Below are the mean nearest-neighbour distance, minimum direct gap and minimum optical phonon frequency of 10 crystals that contain silicon. The calculations used PBEsol as implemented in VASP.

```
crystal     structure  mean nearest-neighbour distance (Å)  minimum direct gap (eV)  min. optical phonon at Γ (cm⁻¹)
SiCO4          C222_1                                1.426                      6.4                           107.16
SiO2       P2_12_12_1                                1.620                      5.6                            27.47
KGaSiO4          P6_3                                1.843                      4.1                           −27.67
ZrSi2GeO8         I-4                                1.722                      2.4                           −70.38
Zr2TiSiO8        Cmm2                                1.894                      2.2                           −79.23
TiSiO4           Cmcm                                1.672                      1.8                           −69.37
SiPbC2            R3m                                1.969                      0.8                           137.08
Si7Ge            Pmm2                                2.357                      0.5                           105.48
Fe2Si3          P-4c2                                2.198                      0.2                            57.03
Si6GeSn           R3m                                2.402                      0.2                            80.55
```

Of all entries, SiPbC2 has the highest minimum optical phonon frequency (137.08 cm⁻¹) and Zr2TiSiO8 the lowest minimum optical phonon frequency (−79.23 cm⁻¹). No clear trend links the mean nearest-neighbour distance to the minimum optical phonon frequency across these crystals. For the 6 entries that contain oxygen, the mean minimum optical phonon frequency comes to −18.67 cm⁻¹. The other entries average 95.03 cm⁻¹.

Read a negative phonon frequency in this table as an imaginary one. An imaginary frequency means that this form of the structure is not stable.